## Crystals that contain iron: maximum atomic spin moment and formation energy

This table gives calculated values of the maximum atomic spin moment and formation energy for 9 crystals that contain iron. The calculations used PBEsol as implemented in VASP. The column for mean atomic mass is derived from the formula rather than from the calculations.

```
crystal     structure  mean atomic mass (u)  max. spin moment of an atom (μB)  formation energy (eV/atom)
Fe2TeO6      P4_2/mnm                 37.25                             1.150                      -1.229
Sr2MnFeO6       Fm-3m                 38.20                             2.823                      -2.218
Fe4WTeO12        Cmmm                 40.38                             1.043                      -1.456
FeTeO4           Cmmm                 41.24                             3.746                      -1.088
LaFe2BiO6          R3                 55.56                             3.445                      -1.895
MnFe5Ni6       P4/mmm                 57.19                             2.521                      -0.034
ZrFe6SiGe5      P-6m2                 62.89                             1.348                      -0.398
Fe2CoPd          P3m1                 69.26                             2.715                       0.137
Fe4Ni4Ir       I4/mmm                 72.26                             2.430                       0.000
```

No consistent pattern links the maximum atomic spin moment to the formation energy in these data. Of the crystals in the table, FeTeO4 has the largest maximum atomic spin moment at 3.746 μB, and Fe4WTeO12 has the smallest, at 1.043 μB.